Included here are 10 crystals of space group P3m1, each with its elastic constant C11, electron mean free path at 300 K, longitudinal speed of sound and elastic constant C12. The calculations were carried out in the unnamed plane-wave code at the PBEsol level.

| crystal | C11 (GPa) | electron mean free path at 300 K (nm) | longitudinal speed of sound (km/s) | C12 (GPa) |
|---|---|---|---|---|
| VMoSiC | 335.1 | 2.34 | 7.71 | 197.7 |
| ZrHf2WN4 | 503.9 | 3.07 | 6.08 | 186.1 |
| HfNbN | 406.1 | 10.19 | 5.87 | 143.3 |
| Zr2HfCN2 | 493.7 | 6.84 | 7.35 | 133.5 |
| Hf2TiC2N | 515.5 | 10.24 | 6.91 | 129.8 |
| InAuPd2 | 151.4 | 10.47 | 3.69 | 125.2 |
| TaWMoAs3 | 280.3 | 6.22 | 5.48 | 118.2 |
| InCuPd2 | 169.5 | 11.19 | 4.28 | 116.5 |
| InAuPd2Sn | 179.2 | 7.29 | 3.91 | 115.3 |
| In3NiPd | 167.6 | 18.38 | 4.40 | 87.0 |

Across the set, electron mean free path at 300 K ranges from 2.34 nm for VMoSiC to 18.38 nm for In3NiPd. As a rule, though not without exception, a longer electron mean free path at 300 K is accompanied by a lower elastic constant C12 in this set.

HfNbN and TaWMoAs3 go against this tendency. The electron mean free path at 300 K of HfNbN is longer (10.19 nm compared with 6.22 nm), but its elastic constant C12, at 143.3 GPa, is higher than the 118.2 GPa of TaWMoAs3. A further case is InAuPd2, whose electron mean free path at 300 K (10.47 nm) is longer than that of InAuPd2Sn (7.29 nm) but whose elastic constant C12 (125.2 GPa) is higher than that of InAuPd2Sn (115.3 GPa). Of the crystals in the table, 4 contain indium. Their mean electron mean free path at 300 K is 11.83 nm, whereas the others average 6.48 nm.